**Calculated layer spacing and energy above the bulk in sheets that contain scandium**

Each row holds one of 10 sheets that contain scandium. The columns give layer spacing and energy above the bulk. The values come from calculations with PET-MAD-S 1.6+D3(BJ) in UPET.

| crystal | form | layer spacing (Å) | energy above the bulk (J/m²) |
|---|---|---|---|
| ScAgP2S6 | 2 layers | 6.448 | 0.3 |
| ScSb3Te4Se2 | 2 layers | 10.120 | 0.4 |
| ScHO2 | 2 layers | 6.406 | 0.9 |
| LaScTe3 | 2 layers | 10.376 | 0.3 |
| ScCl3 | 3 layers | 5.880 | 0.2 |
| ScSbTe2Se | 3 layers | 10.051 | 0.5 |
| ScAuSeS | 2 layers | 6.337 | 0.4 |
| ScBiSb2Te3Se3 | 2 layers | 10.051 | 0.3 |
| ScInSe3 | 3 layers | 9.702 | 0.4 |
| ScBi2SbTe6 | 2 layers | 10.387 | 0.3 |

The layer spacing ranges from 5.880 Å for ScCl3 to 10.387 Å for ScBi2SbTe6. The layer spacing does not follow the energy above the bulk in any clear way here. Split the table by whether the crystals contain tellurium. The 5 that do have a mean layer spacing of 10.197 Å. The others have a mean of 6.955 Å.